The values in this table are elastic constant C44 and elastic constant C33 for 10 crystals of four elements, calculated in UPET at the PET-MAD-S 1.6 level.

| crystal | C44 (GPa) | C33 (GPa) |
|---|---|---|
| K2MgCl2F2 (I4/mmm) | 8.5 | 82 |
| Na4PI2N (P3m1) | 10.4 | 40 |
| InCuSeS (R3m) | 10.7 | 97 |
| MgHg7Se2S6 (P3m1) | 11.5 | 82 |
| VAlSn2O8 (I-4) | 19.1 | 234 |
| BaGaAgF6 (P312) | 24.9 | 56 |
| Al3Ga2InP6 (P31m) | 36.9 | 168 |
| Si4Ge2SnC (P3m1) | 43.5 | 201 |
| Ba2HfPbO6 (P4/mmm) | 78.6 | 270 |
| Ti3Al2W3C4 (P-3m1) | 149.8 | 324 |

If you compare elastic constants C33 and elastic constants C44, the crystals with the higher elastic constants C33 mostly also have the higher elastic constants C44. InCuSeS and BaGaAgF6 are a case where the trend breaks. Although InCuSeS has the higher elastic constant C33, at 97 GPa versus 56 GPa, its elastic constant C44 is lower, at 10.7 GPa versus 24.9 GPa. Al3Ga2InP6 and VAlSn2O8 break the pattern as well. Although VAlSn2O8 has the higher elastic constant C33 (234 GPa, compared with 168 GPa for Al3Ga2InP6), its elastic constant C44 of 19.1 GPa is lower than the 36.9 GPa of Al3Ga2InP6. The 3 crystals that contain aluminium have a mean elastic constant C33 of 242 GPa, while the rest average 118 GPa.